For 14 crystals of space group Cm, we worked out the density of states near the Fermi level and formation energy. The method was r2SCAN, and the program was GPAW. The table shows the values. Unlike the other columns, the mean atomic mass is not calculated. It is taken from the formula.

```json
[
  {"crystal": "Si3Ge3Sn2", "mean atomic mass (u)": 67.45, "DOS within 0.2 eV of the Fermi level (states/eV per atom)": 0.0, "formation energy (eV/atom)": 0.1103},
  {"crystal": "LaAl2GaSb4", "mean atomic mass (u)": 93.70, "DOS within 0.2 eV of the Fermi level (states/eV per atom)": 0.1, "formation energy (eV/atom)": -0.3705},
  {"crystal": "Si3Ge5C2", "mean atomic mass (u)": 47.14, "DOS within 0.2 eV of the Fermi level (states/eV per atom)": 0.1, "formation energy (eV/atom)": 0.3536},
  {"crystal": "WMoSi3Ge", "mean atomic mass (u)": 72.78, "DOS within 0.2 eV of the Fermi level (states/eV per atom)": 0.1, "formation energy (eV/atom)": -0.2743},
  {"crystal": "Si3GeSnC3", "mean atomic mass (u)": 38.95, "DOS within 0.2 eV of the Fermi level (states/eV per atom)": 0.1, "formation energy (eV/atom)": 0.3355},
  {"crystal": "Si2GeC", "mean atomic mass (u)": 35.20, "DOS within 0.2 eV of the Fermi level (states/eV per atom)": 0.1, "formation energy (eV/atom)": 0.1906},
  {"crystal": "Si3Sn6C", "mean atomic mass (u)": 80.85, "DOS within 0.2 eV of the Fermi level (states/eV per atom)": 0.1, "formation energy (eV/atom)": 0.4073},
  {"crystal": "W4MoC5", "mean atomic mass (u)": 89.14, "DOS within 0.2 eV of the Fermi level (states/eV per atom)": 0.1, "formation energy (eV/atom)": -0.2331},
  {"crystal": "ZrSi3Ge4", "mean atomic mass (u)": 58.25, "DOS within 0.2 eV of the Fermi level (states/eV per atom)": 0.2, "formation energy (eV/atom)": 0.0011},
  {"crystal": "Si3Sn2Pb3", "mean atomic mass (u)": 117.91, "DOS within 0.2 eV of the Fermi level (states/eV per atom)": 0.2, "formation energy (eV/atom)": 0.3059},
  {"crystal": "In4Cu5Sn", "mean atomic mass (u)": 89.57, "DOS within 0.2 eV of the Fermi level (states/eV per atom)": 0.3, "formation energy (eV/atom)": 0.0717},
  {"crystal": "TaNb2VC2", "mean atomic mass (u)": 73.62, "DOS within 0.2 eV of the Fermi level (states/eV per atom)": 0.3, "formation energy (eV/atom)": -0.6050},
  {"crystal": "Au3SiSn3", "mean atomic mass (u)": 139.30, "DOS within 0.2 eV of the Fermi level (states/eV per atom)": 0.3, "formation energy (eV/atom)": -0.0221},
  {"crystal": "Si3Pb5C2", "mean atomic mass (u)": 114.43, "DOS within 0.2 eV of the Fermi level (states/eV per atom)": 0.4, "formation energy (eV/atom)": 0.4686}
]
```

We see no clear link between the formation energy and the mean atomic mass here. Si3Pb5C2 has the highest formation energy in the table, at 0.4686 eV/atom. TaNb2VC2 has the lowest formation energy, at -0.6050 eV/atom.